Each row is one of 16 point defects in crystals that contain tantalum. The columns hold the distance to the site's neighbours and density of states near the Fermi level. We calculated them in the unnamed plane-wave code with r2SCAN.

```
crystal      crystal structure                             defect  mean distance to neighbours (Å)  DOS within 0.4 eV of the Fermi level (states/eV per atom)
Ti2TaCo3                    Cm                           16.7% Nb                             2.72                                                       0.89
Ti3TaSi4                  Pmmm         Nb-doped, cell of 32 atoms                             2.78                                                       0.55
TaMoC2                   P-6m2                             25% Nb                             2.27                                                       0.48
Ta3SiC2               P6_3/mmc                            6.25% B                             2.24                                                       0.42
TaPd3                   I4/mmm         Au-doped, cell of 36 atoms                             2.80                                                       0.37
TaMoCN                    P3m1                              25% O                             2.30                                                       0.37
Ta2GaC                P6_3/mmc         Pb-doped, cell of 32 atoms                             3.01                                                       0.36
Ti2TaSe6                     –                     8.33% P, sheet                             2.39                                                       0.36
TiTaNbC3                  P3m1          V-doped, cell of 24 atoms                             2.17                                                       0.34
TaNbC2                      Cm         Mo-doped, cell of 24 atoms                             2.24                                                       0.32
Ta2NbC3                  P-3m1         Ti-doped, cell of 24 atoms                             2.22                                                       0.32
HfTaN2                    Amm2                           8.33% Zr                             2.26                                                       0.31
TaMo3Se8                     –  Sb-doped, sheet, cell of 36 atoms                             2.71                                                       0.30
Hf2Ta3Nb3C8                 Cm                            6.25% O                             2.35                                                       0.27
HfTa2C3                   Immm         Zr-doped, cell of 30 atoms                             2.31                                                       0.26
TaW3Si8                 I4/mmm         As-doped, cell of 24 atoms                             2.67                                                       0.19
```

Of all crystals here, Pb-doped Ta2GaC has the largest distance to the site's neighbours: 3.01 Å. V-doped TiTaNbC3 has the smallest distance to the site's neighbours: 2.17 Å. There is no clear link between the density of states near the Fermi level and the distance to the site's neighbours here. Among the crystals that contain niobium, 4 in all, the mean distance to the site's neighbours is 2.25 Å. Among the others it is 2.54 Å.